The following values of maximum atomic spin moment and distance to the site's neighbours were obtained by calculation for 7 point defects in crystals that contain cobalt. All calculations used PBEsol as implemented in VASP.

```
crystal     crystal structure                      defect  max. spin moment of an atom (μB)  mean distance to neighbours (Å)
Co3O4                   Fd-3m  In-doped, cell of 28 atoms                               2.3                            2.122
TiCo2Sn               Heusler  Pd-doped, cell of 32 atoms                               1.0                            2.666
CoS2                     Pa-3                    12.5% Se                               0.8                            2.319
Al2Co               CdI2 type                      25% Ga                               0.5                            2.444
CoNiPt2Si2                R3m                      25% Zn                               0.4                            2.390
Al2CoIr                P4/mmm                    12.5% Ga                               0.3                            2.697
Co3GeSnS2                R-3m  Sb-doped, cell of 28 atoms                               0.2                            2.670
```

The largest maximum atomic spin moment in the table is that of In-doped Co3O4, at 2.3 μB, and the smallest is that of Sb-doped Co3GeSnS2, at 0.2 μB. As a tendency, the crystals whose distance to the site's neighbours is larger show a smaller maximum atomic spin moment. Compared with CoNiPt2Si2 with 25% Zn, Pd-doped TiCo2Sn has a larger distance to the site's neighbours, 2.666 Å against 2.390 Å. Its maximum atomic spin moment, however, is larger: 1.0 μB against 0.4 μB.